The table below holds the density of states near the Fermi level, Fermi velocity and lattice parameter a of 9 crystals of the Cu3Au type. All values were calculated with revPBE in SIESTA.

| crystal | DOS within 0.2 eV of the Fermi level (states/eV per atom) | mean Fermi velocity (×10⁵ m/s) | a (Å) |
|---|---|---|---|
| FeNi3 | 0.7 | 3.1 | 3.570 |
| FePd3 | 0.8 | 3.2 | 3.912 |
| NiW3 | 0.8 | 5.1 | 3.925 |
| InPt3 | 0.8 | 3.7 | 4.078 |
| FePt3 | 1.0 | 3.2 | 3.933 |
| LiPd3 | 1.0 | 3.0 | 3.912 |
| AuPd3 | 1.3 | 2.8 | 4.027 |
| Zr3Cu | 1.3 | 2.7 | 4.342 |
| NbW3 | 1.5 | 3.4 | 4.102 |

A higher density of states near the Fermi level mostly goes with a larger lattice parameter a. A counterexample is LiPd3, whose density of states near the Fermi level of 1.0 states/eV per atom is higher than the 0.8 states/eV per atom of InPt3, while its lattice parameter a, 3.912 Å, is smaller than the 4.078 Å found for InPt3. Among the crystals, 3 contain iron. Their mean lattice parameter a is 3.805 Å, that of the others 4.064 Å. The lattice parameter a of Zr3Cu, 4.342 Å, is the largest in the table, and that of FeNi3, 3.570 Å, is the smallest.